### Crystals that contain indium: mean nearest-neighbour distance, band gap and density

The table lists the mean nearest-neighbour distance, band gap and density of 10 crystals that contain indium, calculated with r2SCAN+rVV10 in the unnamed code.

| crystal | mean nearest-neighbour distance (Å) | band gap (eV) | density (g/cm³) |
|---|---|---|---|
| In2PN (Pmc2_1) | 2.267 | 0.0 | 5.71 |
| In2Co (P4/mmm) | 2.645 | 0.0 | 8.44 |
| GaInTe2 (I4/mcm) | 2.830 | 0.0 | 6.14 |
| In5As3P2 (R3m) | 2.582 | 0.4 | 5.29 |
| In3CoNi2 (Cmmm) | 2.573 | 0.0 | 8.61 |
| Zn2In2Se3S (P4/mmm) | 2.752 | 0.0 | 6.25 |
| AlGa6InSb6As2 (Imm2) | 2.583 | 0.0 | 5.37 |
| In2O3 (R-3c) | 2.124 | 1.8 | 7.29 |
| InB3N4 (Imm2) | 1.521 | 0.4 | 3.81 |
| InCuSn2 (P4/mmm) | 3.123 | 0.0 | 7.75 |

On the whole, the mean nearest-neighbour distance falls as the band gap rises. For In5As3P2 and In2PN the order is different: In5As3P2 has the larger band gap (0.4 eV versus 0.0 eV), while its mean nearest-neighbour distance (2.582 Å) is larger than that of In2PN (2.267 Å). The largest mean nearest-neighbour distance belongs to InCuSn2 and the smallest mean nearest-neighbour distance to InB3N4.